# Crystals of space group Fm-3m that contain bromine, calculated minimum direct gap, effective electron mass, density and lattice parameter a

Listed are 6 crystals of space group Fm-3m that contain bromine with their minimum direct gap, effective electron mass, density and lattice parameter a, all computed at the PBEsol level in Quantum ESPRESSO 7.5.

| crystal | minimum direct gap (eV) | electron mass (mₑ) | density (g/cm³) | a (Å) |
|---|---|---|---|---|
| Ba2NaBrO6 | 0.7 | 0.46 | 5.7 | 8.1863 |
| Na2TeBr6 | 2.0 | 0.32 | 3.8 | 10.4963 |
| Cs2PdBr6 | 0.6 | 0.50 | 4.8 | 10.5578 |
| Rb2TeBr6 | 2.1 | 0.36 | 4.2 | 10.7216 |
| Cs2TeBr6 | 2.2 | 0.39 | 4.5 | 10.8720 |
| Cs2CdPbBr6 | 2.5 | 0.26 | 4.9 | 11.3375 |

A larger effective electron mass tends to go with a smaller minimum direct gap. Cs2TeBr6 and Na2TeBr6 run against the tendency. Cs2TeBr6 has the larger effective electron mass, 0.39 mₑ against 0.32 mₑ, yet the larger minimum direct gap, 2.2 eV against 2.0 eV.